Density and minimum direct gap of crystals of three elements

For 8 crystals of three elements, the density and minimum direct gap were calculated with PBEsol using VASP 6.6.1, and the results are collected in the table.

```
crystal           density (g/cm³)  minimum direct gap (eV)
KScO2 (I4_1/amd)              3.5                    2.582
ZrTi3O8 (Pmmm)                4.6                    1.861
Al5In2P7 (R3m)                3.2                    1.829
Rb6Br4O (R-3c)                3.5                    1.660
HgPbO2 (R-3m)                 8.9                    1.640
Sc3In5N8 (P-4)                5.7                    1.458
Y5Ga2N7 (R3m)                 5.0                    1.192
Zn2GeO4 (Cmmm)                6.1                    1.188
```

In this set, the density was highest for HgPbO2, with 8.9 g/cm³, and lowest for Al5In2P7, with 3.2 g/cm³. The minimum direct gap and the density mostly ran in opposite directions: crystals with a larger minimum direct gap generally showed a lower density. HgPbO2 did not follow this tendency. Its minimum direct gap was larger than that of Y5Ga2N7 (1.640 eV against 1.192 eV), yet its density was higher, at 8.9 g/cm³ against 5.0 g/cm³.